### Computed density of states near the Fermi level, volume per atom and formation energy for crystals of space group P-6m2

We calculate the density of states near the Fermi level, volume per atom and formation energy of 9 crystals of space group P-6m2 with PBE+D3(BJ), using GPAW 26.7.0, and collect the values in the table below. The formula alone fixes the mean atomic mass, so this column is not a calculated result.

```
crystal     mean atomic mass (u)  DOS within 0.2 eV of the Fermi level (states/eV per atom)  volume per atom (Å³)  formation energy (eV/atom)
NbCoS4                     46.68                                                        0.8                  17.1                     −0.7361
NbGaS4                     48.48                                                        1.0                  18.3                     −0.6668
TaFeP2Cl2                  61.61                                                        0.4                  16.6                     −0.4294
TaFeP2Br2                  76.43                                                        0.5                  18.1                     −0.2957
TaSbAs2Cl2                 87.24                                                        0.5                  20.8                     −0.2134
TaFeP2I2                   92.09                                                        0.6                  20.7                     −0.1309
SnTeS                      92.79                                                        0.4                  25.1                     −0.1122
NbBi2SbI2                 147.74                                                        0.7                  28.4                      0.0437
TaBiTe4                   150.05                                                        0.9                  28.1                     −0.0975
```

TaFeP2Cl2 marks the lower end of the volume per atom values with 16.6 Å³, and NbBi2SbI2 the upper end with 28.4 Å³. Where the formation energy is higher, the volume per atom is mostly larger too. TaFeP2Cl2 departs from this tendency: its formation energy is higher than that of NbCoS4 (−0.4294 eV/atom against −0.7361 eV/atom), yet its volume per atom is smaller (16.6 Å³ against 17.1 Å³).